Results for crystals that contain boron: densities

Using VASP 6.6.1 with PBE, we computed the densities of 16 crystals that contain boron. The table gives the values. The column for mean atomic mass came from the formula alone, not from the calculations.

```
crystal,structure,mean atomic mass (u),density (g/cm³)
B6C,Fm-3m,10.98,2.86
BC2,P4_2/mmc,11.61,2.53
BN,P4_322,12.41,3.17
NaB4,P-6m2,13.25,1.26
Mg2B3,R-3m,16.21,2.37
NaB,rock salt,16.90,1.44
Si2B3,Pm-3m,17.72,2.31
CaB3F4,Im-3m,18.56,2.56
BP2,fluorite,24.25,3.29
Si4B,Fmmm,24.63,3.06
Si7B,P6/mmm,25.93,2.29
BAs,zinc blende,42.87,5.09
BAs,P3_121,42.87,5.14
PbB2,P4/nmm,76.27,8.63
Ga3BSb2,P-4m2,77.25,5.53
HfIrB3,P-6m2,80.63,8.40
```

The highest density in the table was found for PbB2, at 8.63 g/cm³. The lowest density was that of NaB4, at 1.26 g/cm³. As a tendency, a higher density went with a higher mean atomic mass in this table. Comparing BN with Si7B gave an exception. BN had a higher density, 3.17 g/cm³ against 2.29 g/cm³, and still a mean atomic mass that was lower, 12.41 u against 25.93 u. Although the atoms of Si7B were heavier, it was the less dense of the two, because they took up more room: 18.84 Å³ per atom against 6.50 Å³ for BN. We saw the same kind of deviation for B6C and NaB. Here B6C showed the higher density (2.86 g/cm³, compared with 1.44 g/cm³ for NaB), but the mean atomic mass computed for B6C, 10.98 u, was lower than the 16.90 u computed for NaB. NaB was less dense than B6C even though its atoms were heavier. They took up more room, 19.47 Å³ per atom against 6.38 Å³, and that accounted for the difference.

PBE usually gives volumes slightly larger than measured, and so densities slightly too low.